Calculated density, formation energy and lattice parameter a of crystals with the antifluorite structure

Calculations with PET-OMAD-S in UPET 0.3.1 yielded the density, formation energy and lattice parameter a of 12 crystals with the antifluorite structure, which are listed below. The mean atomic mass was obtained from the formula and not from the calculations.

| crystal | mean atomic mass (u) | density (g/cm³) | formation energy (eV/atom) | a (Å) |
|---|---|---|---|---|
| In2Cd | 114 | 7.13 | 0.0534 | 6.830 |
| Na2S | 26 | 1.88 | −1.0717 | 6.507 |
| Mg2C | 20 | 2.52 | 0.2412 | 5.429 |
| Pd2Si | 80 | 8.87 | −0.6975 | 5.651 |
| In2Ge | 101 | 6.45 | 0.1086 | 6.777 |
| K2Te | 69 | 2.58 | −1.0009 | 8.093 |
| Li2S | 15 | 1.69 | −1.3649 | 5.652 |
| Zn2Au | 109 | 10.12 | −0.1028 | 5.992 |
| Mg2Sn | 56 | 3.63 | −0.2170 | 6.738 |
| In2Rh | 111 | 8.86 | −0.2848 | 6.294 |
| Si2Sn | 58 | 4.31 | 0.7065 | 6.457 |
| Rh2P | 79 | 9.56 | −0.8239 | 5.479 |

Among the crystals considered, Zn2Au has the highest density (10.12 g/cm³) and Li2S the lowest (1.69 g/cm³). Crystals with a higher density tend to have a higher mean atomic mass as well.

One departure from the trend involves Rh2P and In2Cd: Rh2P has the higher density of the two (9.56 g/cm³ versus 7.13 g/cm³) but the lower mean atomic mass (79 u versus 114 u). Each atom of In2Cd occupies more volume than in Rh2P (26.5 Å³ against 13.7 Å³). This is the whole reason why In2Cd is the less dense of the two despite its heavier atoms, since density is the mean atomic mass divided by the volume per atom.